### Summary of surface energy and work function for films that contain nickel

The following table contains calculated values of the surface energy and work function for 11 films that contain nickel. The calculations were performed in CP2K 2026.2 with PBE.

```
crystal        crystal structure    film  surface energy (J/m²)  work function (eV)
Ta2Ni(101)                I4/mcm   7.7 Å                    2.8                4.35
VNiPt(010)                  Imm2   3.7 Å                    2.7                4.68
TiNiGe(100)                 Pnma  12.3 Å                    2.2                2.81
LaNi2B2C(100)             I4/mmm   3.8 Å                    1.7                3.80
Co2NiSi6(100)               Immm   7.6 Å                    1.6                5.01
CoNiGe2(100)              Pmn2_1   5.1 Å                    1.6                4.55
NiGe(010)                   Pnma   8.7 Å                    1.4                4.34
LiNiP(100)                P4/nmm   7.5 Å                    0.9                4.36
NiPtSi2(110)                P4mm   6.9 Å                    0.8                5.01
NiS(110)               rock salt   9.9 Å                    0.7                4.76
CdNiSb4(001)              P2_1/c   9.9 Å                    0.3                4.14
```

The surface energy ranges from 0.3 J/m² for CdNiSb4(001) to 2.8 J/m² for Ta2Ni(101). The values of surface energy do not follow those of work function in any recognizable pattern here. Ta2Ni(101) and NiGe(010) have almost equal work functions, 4.35 eV and 4.34 eV. Their surface energies, however, are clearly different: 2.8 J/m² and 1.4 J/m².